Calculations with PBEsol in VASP supplied the density of states near the Fermi level and work function shown for the 7 films that contain tin in this table.

| crystal | crystal structure | film | DOS within 0.2 eV of the Fermi level (states/eV per atom) | work function (eV) |
|---|---|---|---|---|
| Si3SnC6(001) | – | 8 Å, Sn at the surface | 0.206 | 3.947 |
| Al4Ga5Sn(10-10) | – | 8 Å, Sn at the surface | 0.393 | 4.063 |
| In3Sn(010) | Cm | 8.3 Å | 0.271 | 4.175 |
| SnC(11-20) | P3m1 | 7.1 Å | 0.153 | 4.282 |
| InCu2Au2Sn(001) | – | 13 Å, In at the surface | 0.398 | 4.353 |
| CuAu5Sn6(10-10) | P-3m1 | 11.2 Å | 0.498 | 4.389 |
| Ni3Sn2(100) | Pnma | 10.6 Å | 0.667 | 4.591 |

Sorting the table by density of states near the Fermi level shows the work function changing in the same direction in most cases, if not in all. Among the crystals that break the pattern are Al4Ga5Sn(10-10) and SnC(11-20), where a higher density of states near the Fermi level for Al4Ga5Sn(10-10) (0.393 states/eV per atom against 0.153 states/eV per atom) goes with a smaller work function (4.063 eV against 4.282 eV). At 4.591 eV, the work function of Ni3Sn2(100) is the largest listed, whereas that of Si3SnC6(001), at 3.947 eV, is the smallest.